Here we collect 9 films with (001) faces that contain antimony. For each one the table gives the mean nearest-neighbour distance and density of states near the Fermi level, calculated with PBEsol using VASP.

| crystal | crystal structure | film | mean nearest-neighbour distance (Å) | DOS within 0.2 eV of the Fermi level (states/eV per atom) |
|---|---|---|---|---|
| Ti3Sn2Sb2(001) | C2/m | 10.7 Å | 2.736 | 0.854 |
| In2Ni3Sb2(001) | C2/m | 9.9 Å | 2.511 | 0.452 |
| LaSb(001) | rock salt | 19.4 Å | 3.195 | 0.122 |
| CuSb(001) | – | 7 Å, Sb at the surface | 2.525 | 0.286 |
| Ni3Sn2Sb2(001) | C2/m | 5.1 Å | 2.520 | 0.569 |
| Cu2Au2SnSb(001) | – | 13 Å, Sb at the surface | 2.691 | 0.409 |
| LaYSb2(001) | – | 12 Å, La at the surface | 3.060 | 0.163 |
| PdSb2(001) | Pa-3 | 12.9 Å | 2.617 | 0.311 |
| SbTe2I(001) | Pmma | 11.3 Å | 2.904 | 0.232 |

The mean nearest-neighbour distance ranges from 2.511 Å for In2Ni3Sb2(001) up to 3.195 Å for LaSb(001). Crystals with a larger mean nearest-neighbour distance tend to have a lower density of states near the Fermi level, though not in every case. An example that breaks the pattern: Ti3Sn2Sb2(001) (mean nearest-neighbour distance 2.736 Å, density of states near the Fermi level 0.854 states/eV per atom) and CuSb(001) (mean nearest-neighbour distance 2.525 Å, density of states near the Fermi level 0.286 states/eV per atom). Although the mean nearest-neighbour distance of Ti3Sn2Sb2(001) is larger, its density of states near the Fermi level is higher.